Values of minimum direct gaps for 19 crystals of space group P4/mmm that contain oxygen are given below. They were computed with VASP 6.6.1 using revTPSS. All structures had been relaxed beforehand using r2SCAN. The mean atomic mass is not a calculated result. It follows from the chemical formula.

| crystal | minimum direct gap (eV) | mean atomic mass (u) |
|---|---|---|
| BaSc2HfO6 | 1.61 | 50.2 |
| Ba2TiSnO6 | 2.97 | 53.7 |
| Sr3Zr2HfO9 | 3.81 | 51.2 |
| KHf2BiO6 | 2.89 | 70.1 |
| SrCaZr2O6 | 3.76 | 40.6 |
| KHf2AlO6 | 0.63 | 51.9 |
| LuTaPb2O6 | 1.35 | 86.6 |
| BaCaSn2O6 | 2.24 | 51.1 |
| NaLaZr2O6 | 3.44 | 44.0 |
| NaLaTi2O6 | 2.28 | 35.4 |
| ZrTiPb2O6 | 2.23 | 64.9 |
| Ba2HfTiO6 | 2.50 | 59.7 |
| CaSc2HfO6 | 1.73 | 40.4 |
| LuPb2SbO6 | 0.84 | 80.7 |
| SrCaHf2O6 | 4.14 | 58.1 |
| Ba2ZrTiO6 | 2.43 | 51.0 |
| KLaSn2O6 | 2.31 | 51.1 |
| Sr3HfSn2O9 | 2.58 | 54.9 |
| Ba4Zr3TiO12 | 2.14 | 53.1 |

Minimum direct gap: maximum 4.14 eV for SrCaHf2O6, minimum 0.63 eV for KHf2AlO6. In this table, minimum direct gap does not follow mean atomic mass in any clear way.